A table of minimum direct gaps for crystals of two elements

Using WC as implemented in GPAW, we computed the minimum direct gaps of 8 crystals of two elements, and the table shows them side by side. The atomic positions and cell shapes were taken from PBEsol relaxations done beforehand. No calculation is behind the mean atomic mass. The formula of each crystal determines it.

| crystal | minimum direct gap (eV) | mean atomic mass (u) |
|---|---|---|
| Mg3Sb2 (P-3m1) | 1.1 | 63 |
| CeO2 (fluorite) | 2.1 | 57 |
| SiO2 (fluorite) | 2.2 | 20 |
| TiO2 (P4_12_12) | 3.3 | 27 |
| GaCl2 (Pnna) | 3.5 | 47 |
| LuCl3 (P6_3/m) | 3.8 | 70 |
| HfO2 (P4_2/nmc) | 4.7 | 70 |
| SiO2 (C222_1) | 5.8 | 20 |

Mg3Sb2 has the smallest minimum direct gap in the set, 1.1 eV, while that of SiO2 (C222_1) is the largest, at 5.8 eV. There is no obvious trend linking mean atomic mass to minimum direct gap among these crystals.